# Computed volume per atom and minimum direct gap for crystals of space group P4/nmm

I computed the volume per atom and minimum direct gap of 11 crystals of space group P4/nmm at the r2SCAN level with GPAW, and the table below summarizes the values.

\begin{tabular}{lrr}
\hline
crystal & volume per atom (Å³) & minimum direct gap (eV) \\
\hline
CaHF & 13.405 & 3.087 \\
YAlN2 & 11.983 & 0.790 \\
NaAgSe & 23.442 & 0.727 \\
KLiTe & 29.971 & 3.112 \\
SrClF & 19.850 & 6.516 \\
NaCdSb & 27.435 & 0.471 \\
TiPbN2 & 14.377 & 0.858 \\
PbHCl & 19.250 & 2.624 \\
NaZnAs & 20.177 & 0.919 \\
KLiSe & 24.331 & 3.252 \\
PbBrCl & 30.044 & 3.287 \\
\hline
\end{tabular}

I obtain the largest volume per atom for PbBrCl, with 30.044 Å³, and the smallest for YAlN2, with 11.983 Å³. The minimum direct gaps show no clear dependence on the volumes per atom in this table. SrClF and NaZnAs have nearly the same volume per atom (19.850 Å³ and 20.177 Å³), but clearly different minimum direct gaps (6.516 eV and 0.919 eV).